Table of effective electron mass, density, band gap and mean nearest-neighbour distance for crystals of space group Cm that contain sulfur

Here you find 7 crystals of space group Cm that contain sulfur. For each of them, the effective electron mass, density, band gap and mean nearest-neighbour distance were calculated with PBE+D3(BJ) in VASP 6.6.1, and the table shows the results.

```
crystal        electron mass (mₑ)  density (g/cm³)  band gap (eV)  mean nearest-neighbour distance (Å)
Ge2SeS3                      0.56            3.397           1.38                                2.269
In6Te4SeS                    0.13            6.261           0.41                                2.767
Ge2Se3S                      0.47            4.164           0.86                                2.323
Ga2In4Se5S                   0.09            5.241           0.47                                2.527
Bi2Sb2Te2SeS3                0.16            6.710           0.34                                2.706
Bi4TeSeS4                    0.19            7.085           0.43                                2.814
Ga8TeSe6S                    0.12            5.004           0.68                                2.455
```

In most cases, the crystals whose density is higher are those whose band gap is smaller. Bi4TeSeS4 and In6Te4SeS go against this tendency. The density is 7.085 g/cm³ for Bi4TeSeS4 and 6.261 g/cm³ for In6Te4SeS, so it is higher for Bi4TeSeS4, but the band gap of Bi4TeSeS4 is larger: 0.43 eV compared with 0.41 eV. With 1.38 eV, the band gap of Ge2SeS3 is the largest in this table. The band gap of Bi2Sb2Te2SeS3, 0.34 eV, is the smallest.

With PBE+D3(BJ), calculated band gaps tend to come out smaller than the measured values. Whether all of these crystals can be made is not something these calculations can show. Some exist only as computed structures.